The table lists the band gap and formation energy of 11 crystals that contain sulfur, calculated with r2SCAN+D3(BJ) in GPAW. The formula alone determines the mean atomic mass given in the table.

```
crystal	structure	band gap (eV)	formation energy (eV/atom)	mean atomic mass (u)
AlPS4	P-42c	2.91	-0.7593	31.0
ZnGa2S4	I-42m	2.52	-0.9547	47.6
BiS	P-3m1	0.00	-0.3931	120.5
W2Te3S	Pm	0.00	-0.2778	130.4
Mo2SeS3	P-3m1	0.38	-0.9869	61.2
ZrMo3S8	P-6m2	0.00	-1.1485	53.0
SnPbS4	P3m1	0.81	-0.3901	75.7
LiAlS2	P3m1	2.16	-1.3791	24.5
Mo4TeSe4S3	P3m1	0.39	-0.7922	77.0
Zr5TeSe8S	P3m1	0.00	-1.5617	83.2
Sn4Te3Se3S2	P3m1	0.00	-0.3212	96.6
```

For the 4 crystals that contain tellurium, the mean band gap is 0.10 eV, against 1.25 eV for the others. On the whole, as band gap rises, mean atomic mass falls, with some departures. An exception: Mo4TeSe4S3, with band gap 0.39 eV, has a mean atomic mass of 77.0 u, while ZrMo3S8, with band gap 0.00 eV, has 53.0 u. So Mo4TeSe4S3 has the larger band gap, but its mean atomic mass is higher.

These results say nothing about whether all the crystals can be made, and some are purely hypothetical.